Calculated density of states near the Fermi level, mean nearest-neighbour distance and density of crystals that contain iridium

For 16 crystals that contain iridium, the density of states near the Fermi level, mean nearest-neighbour distance and density were calculated with VASP at the PBE level and are given in the table.

| crystal | DOS within 0.2 eV of the Fermi level (states/eV per atom) | mean nearest-neighbour distance (Å) | density (g/cm³) |
|---|---|---|---|
| Al4CuIr (P4/mmm) | 0.42 | 2.56 | 5.903 |
| Ba2Ir2N3F3 (Fmm2) | 0.39 | 2.24 | 6.341 |
| Co2IrSi6 (I4/mmm) | 0.36 | 2.34 | 6.450 |
| CsLaIrO4 (I4mm) | 0.72 | 2.19 | 8.186 |
| Pd3IrSi4 (P4mm) | 0.21 | 2.46 | 9.044 |
| Al3PtIr (P3m1) | 0.35 | 2.52 | 9.687 |
| Ni2Pt2IrSi4 (P3m1) | 0.43 | 2.37 | 9.889 |
| CoIr3Si4 (Pm) | 0.38 | 2.37 | 11.309 |
| TaCo5IrMo (Amm2) | 0.81 | 2.53 | 12.802 |
| PtIr3Si4 (P4mm) | 0.55 | 2.43 | 12.861 |
| GaIr2Sb (P-6m2) | 0.40 | 2.63 | 13.027 |
| Ir3Mo7 (P3m1) | 0.95 | 2.76 | 13.412 |
| Ir4SiGe3 (I4mm) | 0.75 | 2.52 | 13.881 |
| CoIrRu2 (I4/mmm) | 1.26 | 2.63 | 14.277 |
| IrRu (CsCl type) | 1.77 | 2.67 | 16.537 |
| LaIr5 (P6/mmm) | 1.32 | 2.74 | 16.804 |

The density of states near the Fermi level and the density tend to increase together: crystals with a higher density of states near the Fermi level mostly have a higher density. The trend is broken by Al4CuIr and Al3PtIr. With 0.42 states/eV per atom, Al4CuIr has a higher density of states near the Fermi level than Al3PtIr with 0.35 states/eV per atom, but the density of Al4CuIr (5.903 g/cm³) is lower than that of Al3PtIr (9.687 g/cm³). Of all crystals in the table, IrRu has the highest density of states near the Fermi level, at 1.77 states/eV per atom. Pd3IrSi4 has the lowest, at 0.21 states/eV per atom.